**Crystals of space group R3m compared by maximum zone-centre phonon frequency without LO shift and volume per atom**

Here we give calculated maximum zone-centre phonon frequency without LO shift and volume per atom for 13 crystals of space group R3m. All values come from r2SCAN+rVV10 runs in the unnamed plane-wave code.

| crystal | max. phonon at Γ, no LO shift (cm⁻¹) | volume per atom (Å³) |
|---|---|---|
| Cd2TeSe | 178 | 31.41 |
| MoSe2 | 352 | 20.64 |
| Hg2TeSe | 164 | 31.85 |
| GeBi2Se4 | 204 | 27.76 |
| NbTe2 | 237 | 27.12 |
| GeSb2Te2S2 | 243 | 26.96 |
| Ga2TeSe | 295 | 27.46 |
| Bi5Sb3 | 134 | 33.89 |
| Pb2TeSe | 163 | 40.24 |
| MoS2 | 469 | 18.03 |
| GeSb2S4 | 296 | 23.30 |
| Sc2GeTe4 | 251 | 29.58 |
| WS2 | 438 | 18.12 |

On the whole, entries whose maximum zone-centre phonon frequency without LO shift is higher show a smaller volume per atom. Ga2TeSe runs against this trend: its maximum zone-centre phonon frequency without LO shift is higher than that of GeSb2Te2S2 (295 cm⁻¹ against 243 cm⁻¹), yet its volume per atom, at 27.46 Å³, is larger than the 26.96 Å³ of GeSb2Te2S2. Mean volume per atom: 21.60 Å³ for the 4 crystals that contain sulfur, 29.99 Å³ for the others.